A comparison of density and mean nearest-neighbour distance across crystals that contain tungsten

This table collects calculated density and mean nearest-neighbour distance for 14 crystals that contain tungsten. The calculations were carried out in the unnamed code with PBEsol. The mean atomic mass in the table is not a calculated result, as it follows directly from the chemical formula.

| crystal | structure | density (g/cm³) | mean atomic mass (u) | mean nearest-neighbour distance (Å) |
|---|---|---|---|---|
| NbWMo | I4mm | 12.8 | 124.23 | 2.7338 |
| Ti2W3 | I4/mmm | 13.6 | 129.45 | 2.7012 |
| CoW7 | Cmmm | 18.4 | 168.23 | 2.6822 |
| TaW2Si6 | Fmmm | 9.7 | 79.68 | 2.6172 |
| W6Si2Ge | P-62m | 15.4 | 136.87 | 2.5757 |
| Hf3Al2WC2 | P3m1 | 10.8 | 99.66 | 2.3692 |
| WSe3 | P4/ncc | 6.1 | 105.19 | 2.3447 |
| TaW2C3 | P-6m2 | 15.3 | 97.44 | 2.1932 |
| VW2N3 | R32 | 13.4 | 76.77 | 2.1233 |
| TaW6N7 | R-3 | 16.2 | 98.72 | 2.1143 |
| WN | Cm | 15.3 | 98.92 | 2.0794 |
| WC | P3m1 | 13.1 | 97.93 | 1.9929 |
| WGeO5 | Cm | 6.9 | 48.07 | 1.8386 |
| WO3 | Pbcn | 7.0 | 57.96 | 1.7959 |

There is a general tendency for the mean nearest-neighbour distance to be larger where the mean atomic mass is higher. WN goes against this. Its mean atomic mass is higher than that of TaW2Si6 (98.92 u against 79.68 u), yet its mean nearest-neighbour distance is smaller (2.0794 Å against 2.6172 Å). Likewise, WC has a higher mean atomic mass than VW2N3 (97.93 u and 76.77 u respectively), but the mean nearest-neighbour distance of WC is smaller, with 1.9929 Å against 2.1233 Å. Of the crystals in the table, NbWMo has the largest mean nearest-neighbour distance (2.7338 Å) and WO3 has the smallest mean nearest-neighbour distance (1.7959 Å).